The following data cover 12 crystals of three elements. Their formation energy and band gap were calculated with PBEsol, using ABINIT 10.8.3. Mean atomic masses are taken from the formulae and do not come from the calculations.

```
crystal           mean atomic mass (u)  formation energy (eV/atom)  band gap (eV)
NbWC2 (P-6m2)                     75.2                      −0.157          0.000
NaSbO3 (Cmcm)                     38.5                      −1.552          0.980
LuBiO4 (C2/c)                     74.7                      −2.029          0.431
Cd2WC2 (Imm2)                     86.5                       1.042          0.000
TiCdN2 (R-3m)                     47.1                      −0.694          0.799
Sn2SeS (Pmm2)                     87.1                      −0.446          0.000
ZnIn2Te4 (I-4)                   115.1                      −0.319          0.843
TiSiO4 (P321)                     23.3                      −2.929          3.643
AlB4N5 (R3m)                      14.0                      −1.162          2.584
RuWC2 (P3m1)                      77.2                       0.594          0.000
RuWMo2 (Heusler)                 119.2                       0.198          0.000
LaLuO3 (Imma)                     72.4                      −3.523          3.564
```

Crystals with a higher formation energy tend to have a smaller band gap. The tendency does not hold for ZnIn2Te4 and LuBiO4. Here the crystal with the higher formation energy, ZnIn2Te4 (−0.319 eV/atom against −2.029 eV/atom), has the larger band gap (0.843 eV against 0.431 eV).